Calculations with r2SCAN+D3(BJ)-ATM, carried out in the unnamed code, give the mean nearest-neighbour distance, density of states near the Fermi level, work function and surface energy of the 8 films with (110) faces listed below.

```
crystal         crystal structure    film  mean nearest-neighbour distance (Å)  DOS within 0.2 eV of the Fermi level (states/eV per atom)  work function (eV)  surface energy (J/m²)
ZrTiC2(110)                P4/mmm  11.4 Å                                 2.20                                                      0.193                4.11                    1.8
TiAl2Ag(110)               P4/mmm   4.1 Å                                 2.71                                                      0.676                4.09                    1.6
VO2(110)                 P4_2/mnm   9.6 Å                                 1.84                                                      0.359                5.72                    0.7
Mo(110)                       bcc  19.9 Å                                 2.69                                                      0.648                4.59                    3.3
Sc5As4Se(110)                I4/m  18.1 Å                                 2.64                                                      0.235                3.77                    1.4
IrO2(110)                    Pa-3   6.9 Å                                 1.93                                                      0.613                5.32                    2.4
TiWSi2Ge2(110)               F222   4.1 Å                                 2.46                                                      0.461                4.24                    2.0
PdPt2(110)                 I4/mmm   7.8 Å                                 2.72                                                      1.660                5.46                    2.2
```

The density of states near the Fermi level spans from 0.193 states/eV per atom for ZrTiC2(110) up to 1.660 states/eV per atom for PdPt2(110). In most cases, a crystal with a larger mean nearest-neighbour distance also has a higher density of states near the Fermi level.

For Sc5As4Se(110) and IrO2(110) the tendency does not hold. With 2.64 Å, the mean nearest-neighbour distance of Sc5As4Se(110) is larger than the 1.93 Å of IrO2(110), yet its density of states near the Fermi level, 0.235 states/eV per atom, is lower than 0.613 states/eV per atom. TiAl2Ag(110) and PdPt2(110) have nearly the same mean nearest-neighbour distance, 2.71 Å and 2.72 Å, but clearly different density of states near the Fermi level, 0.676 states/eV per atom and 1.660 states/eV per atom.